## Volume per atom, formation energy and Young's modulus for a set of crystals that contain germanium

This table collects calculated volume per atom, formation energy and Young's modulus for 16 crystals that contain germanium. The calculations were carried out in CP2K 2026.2 with PBE+D3(BJ).

| crystal | volume per atom (Å³) | formation energy (eV/atom) | Young's modulus (GPa) |
|---|---|---|---|
| Ge3C (P3m1) | 17.501 | 0.5444 | 135.84 |
| Ge2N2O (Imm2) | 13.798 | -0.4546 | 123.01 |
| GeSn4C3 (P-43m) | 19.276 | 0.8480 | 145.54 |
| Ba3Ge2 (P4_32_12) | 34.803 | -0.5960 | 41.10 |
| SiGeO4 (C222_1) | 13.836 | -2.1034 | 55.48 |
| GePb4C3 (P-43m) | 22.405 | 1.2992 | 88.57 |
| GeSeS (P3m1) | 20.845 | -0.2503 | 60.66 |
| GeSn2C (P-4m2) | 22.274 | 0.6971 | 101.18 |
| BaAlGe (P-6m2) | 28.231 | -0.4925 | 85.92 |
| SiGe9 (I-4m2) | 22.988 | 0.0159 | 118.07 |
| GeSnS4 (I4_1/a) | 23.615 | -0.3926 | 44.02 |
| Ge2N2O (Cmc2_1) | 13.862 | -0.4778 | 135.09 |
| GeSn2Se6 (C2/m) | 24.513 | -0.2555 | 45.18 |
| CdGeCl6 (R3) | 25.196 | -1.0187 | 20.58 |
| ZnGeN2 (R3m) | 11.838 | -0.1065 | 194.68 |
| GeSn14C (F-43m) | 32.158 | 0.2277 | 49.88 |

Looking at the Young's modulus, the two ends of the range are ZnGeN2 at 194.68 GPa and CdGeCl6 at 20.58 GPa. On the whole, crystals with a higher Young's modulus have a smaller volume per atom, although the pattern is not perfect. SiGe9 and SiGeO4 are a case where the tendency fails, since SiGe9 has the higher Young's modulus (118.07 GPa compared with 55.48 GPa) but a volume per atom that is larger (22.988 Å³ compared with 13.836 Å³). Averaged over the 3 crystals that contain nitrogen, the Young's modulus is 150.93 GPa, compared with 76.31 GPa for the rest.